## The change in volume per atom and distance to the site's neighbours of point defects in crystals that contain sulfur

Using SIESTA at the LDA level, we have calculated the change in volume per atom and distance to the site's neighbours of 14 point defects in crystals that contain sulfur, and the table below sets them side by side.

```
crystal,crystal structure,defect,change in volume (%),mean distance to neighbours (Å)
TiSn3S8,R-3m,"N-doped, cell of 24 atoms",-2.452,2.04
NbCu3S4,P-43m,25% P,-0.379,2.32
Cu3SbS4,I-42m,8.33% Zn,1.355,2.33
HgS,zinc blende,"Li-doped, cell of 32 atoms",-2.111,2.35
W2SeS3,P3m1,16.7% P,-0.344,2.41
Cd2SeS,P3m1,25% Ga,-1.683,2.49
ZnS,zinc blende,"Br-doped, cell of 32 atoms",3.302,2.60
HfNbS4,P2/m,"Sb-doped, cell of 24 atoms",4.197,2.62
PtSnS4,P2/m,"12.5% As, −2.25% biaxial strain in the (001) plane",1.547,2.64
Ni3Sn2S2,R-3m,12.5% As,-1.423,2.64
Sb2S3,R-3m,"7.14% Pb, −0.5% biaxial strain in the (0001) plane",0.156,2.89
CdZnS2,P3m1,12.5% I,6.800,2.94
YBi2SbS6,Cm,16.7% Br,5.221,3.12
Pb4Se3S,Pmm2,8.33% I,1.624,3.25
```

The table suggests that the change in volume per atom generally follows the distance to the site's neighbours: crystals whose distance to the site's neighbours is larger mostly have a change in volume per atom that is larger too. Ni3Sn2S2 with 12.5% As is one case that doesn't fit. Its distance to the site's neighbours of 2.64 Å is larger than the 2.33 Å of Cu3SbS4 with 8.33% Zn. Its change in volume per atom of −1.423 % is smaller than the 1.355 % of Cu3SbS4 with 8.33% Zn. The crystals Sb-doped HfNbS4 and Ni3Sn2S2 with 12.5% As have nearly the same distance to the site's neighbours, 2.62 Å and 2.64 Å, yet their change in volume per atom differs clearly, at 4.197 % for Sb-doped HfNbS4 and −1.423 % for Ni3Sn2S2 with 12.5% As. The distance to the site's neighbours ranges from 2.04 Å for N-doped TiSn3S8 up to 3.25 Å for Pb4Se3S with 8.33% I.